For each of 12 crystals that contain selenium, we calculated the elastic constant C13, shear modulus, mean nearest-neighbour distance and elastic constant C11 with PET-OMat-S, using UPET.

| crystal | structure | C13 (GPa) | shear modulus (GPa) | mean nearest-neighbour distance (Å) | C11 (GPa) |
|---|---|---|---|---|---|
| Ni2SeS | R3m | 83.4 | 49.0 | 2.2907 | 180 |
| Al4SeC2S | I-4 | 80.0 | 65.8 | 2.0923 | 168 |
| ScZn2CuSe4 | I-42m | 49.7 | 17.8 | 2.4780 | 70 |
| Ag2Bi2SeS3 | R-3m | 43.5 | 14.6 | 2.8192 | 90 |
| Sn5TeSe2S2 | R-3m | 40.0 | 22.2 | 2.9985 | 77 |
| MgZn2SeS2 | P3m1 | 34.8 | 24.7 | 2.3906 | 99 |
| MgSnSe3 | R-3 | 33.2 | 19.6 | 2.6944 | 87 |
| Mg3TeSe2 | P-3m1 | 32.4 | 35.9 | 2.8145 | 103 |
| LiGaSe2 | I-42d | 29.4 | 18.5 | 2.4750 | 52 |
| Mg6TeSe4S | P3m1 | 28.5 | 15.2 | 2.5829 | 68 |
| MgCd5Te4Se2 | P3m1 | 24.8 | 13.3 | 2.7737 | 55 |
| Mg5CdTe5Se | P31m | 24.1 | 12.9 | 2.7353 | 55 |

Crystals with a higher shear modulus tend to have a higher elastic constant C11 as well, though not without exceptions. The trend has exceptions. LiGaSe2 has a higher shear modulus than Ag2Bi2SeS3 (18.5 GPa against 14.6 GPa), yet its elastic constant C11, 52 GPa, is lower than that of Ag2Bi2SeS3, 90 GPa. The highest shear modulus in the table, 65.8 GPa, is found for Al4SeC2S. At the other end, Mg5CdTe5Se has the lowest shear modulus, 12.9 GPa.